### Table of mean nearest-neighbour distance, bulk modulus and heat capacity at 300 K for crystals that contain lithium

Ran 12 crystals that contain lithium in VASP with PBEsol. The table lists the resulting mean nearest-neighbour distance, bulk modulus and heat capacity at 300 K.

\begin{tabular}{lrrrr}
\hline
crystal & structure & mean nearest-neighbour distance (Å) & bulk modulus (GPa) & isobaric heat capacity at 300 K (J/(K·mol of atoms)) \\
\hline
Na5Li3Te4 & P-43m & 3.005 & 22 & 24.6 \\
Li5Mg3 & Cmmm & 2.935 & 23 & 23.6 \\
Li2AgPb & F-43m & 2.870 & 47 & 24.1 \\
LiTlGe & half-Heusler & 2.782 & 41 & 24.4 \\
LiAg & I4\_1/amd & 2.767 & 53 & 23.5 \\
Na7LiS4 & P-43m & 2.752 & 31 & 24.1 \\
Li2InPd & F-43m & 2.732 & 68 & 23.2 \\
Li3Al2 & R-3m & 2.715 & 40 & 22.1 \\
LiAg2Si & Heusler & 2.673 & 94 & 23.9 \\
LiAl2Pd & Heusler & 2.619 & 114 & 22.2 \\
Li2MgZnAs2 & P-4m2 & 2.597 & 54 & 22.9 \\
LiNi2Sn & Heusler & 2.563 & 125 & 23.3 \\
\hline
\end{tabular}

The bulk modulus of LiNi2Sn is the highest here, 125 GPa. That of Na5Li3Te4 is the lowest, 22 GPa. Mean nearest-neighbour distance and bulk modulus tend to move in opposite directions here. There are exceptions.

One case that does not fit: Li2AgPb against Na7LiS4. The mean nearest-neighbour distance of Li2AgPb is larger (2.870 Å against 2.752 Å). Its bulk modulus is higher (47 GPa against 31 GPa). A further exception is LiAg versus Li3Al2. LiAg has mean nearest-neighbour distance 2.767 Å and bulk modulus 53 GPa. Li3Al2 has mean nearest-neighbour distance 2.715 Å and bulk modulus 40 GPa. The larger mean nearest-neighbour distance goes with the higher bulk modulus here too.